I calculated the volume per atom and density of 10 crystals of space group Pm-3m with PBE, using VASP 6.6.1, and put the results in the table below. The mean atomic mass column comes straight from the chemical formula, not from the calculations.

```
crystal   mean atomic mass (u)  volume per atom (Å³)  density (g/cm³)
CsNa4Mg3                    37                  39.7              1.6
NbC4                        28                  14.5              3.2
TiC                         30                  12.8              3.9
Ba2C3                       62                  23.2              4.4
Rb3LuTe4                   118                  40.7              4.8
As4S                        66                  22.4              4.9
Zn3CdPt                    101                  23.0              7.3
Pb4H                       166                  26.4             10.4
Hf3B2                      111                  17.4             10.6
HgPt3Ru                    177                  22.3             13.2
```

I get the highest density for HgPt3Ru, 13.2 g/cm³, and the lowest density for CsNa4Mg3, 1.6 g/cm³. In general, the mean atomic mass and the density go up together here. Where the mean atomic mass is higher, the density tends to be higher too. It doesn't hold for every pair. For Rb3LuTe4 I get a mean atomic mass of 118 u and a density of 4.8 g/cm³, for Zn3CdPt a mean atomic mass of 101 u and a density of 7.3 g/cm³, so Rb3LuTe4 has the higher mean atomic mass but its density is lower. The density of Rb3LuTe4 is lower than that of Zn3CdPt despite its heavier atoms, simply because the volume per atom of Rb3LuTe4 is 40.7 Å³, against 23.0 Å³ for Zn3CdPt. Taking only the 3 crystals that contain carbon, the average density is 3.8 g/cm³. The remaining crystals average 7.5 g/cm³.